**Chlorine-doped crystals: calculated distance to the site's neighbours and substitution energy**

Calculations with HSE06 in the unnamed plane-wave code give the distance to the site's neighbours and substitution energy listed below for 9 chlorine-doped crystals.

| crystal | crystal structure | defect | mean distance to neighbours (Å) | substitution energy (eV) |
|---|---|---|---|---|
| InP | rock salt | Cl-doped, cell of 32 atoms | 2.8860 | -2.3 |
| CuPN2 | I-42d | Cl-doped, cell of 32 atoms | 2.1600 | 5.1 |
| PdTe | NiAs type | Cl-doped, cell of 32 atoms | 2.8839 | 0.3 |
| Sn3PbTe4 | Cmmm | Cl-doped, cell of 32 atoms | 3.2290 | 0.0 |
| ZrTe | WC type | Cl-doped, cell of 36 atoms | 2.8590 | 1.2 |
| NbS | NiAs type | Cl-doped, cell of 36 atoms | 2.6737 | 2.1 |
| WN | WC type | Cl-doped, cell of 36 atoms | 2.3671 | 5.4 |
| Sr2RuO4 | I4/mmm | Cl-doped, cell of 35 atoms | 2.4287 | 0.8 |
| Zr4O | R-3 | Cl-doped, cell of 30 atoms | 2.4493 | 4.5 |

As a general tendency, the substitution energy is lower where the distance to the site's neighbours is larger. The tendency does not hold for every pair. For Cl-doped NbS, the distance to the site's neighbours is larger than for Cl-doped Sr2RuO4 (2.6737 Å and 2.4287 Å), but the substitution energy is higher (2.1 eV and 0.8 eV). Among these crystals, the substitution energy of Cl-doped WN is the highest, at 5.4 eV. That of Cl-doped InP is the lowest, at -2.3 eV. The energies listed are those of neutral defects, with the pure elements as the reservoir for exchanged atoms.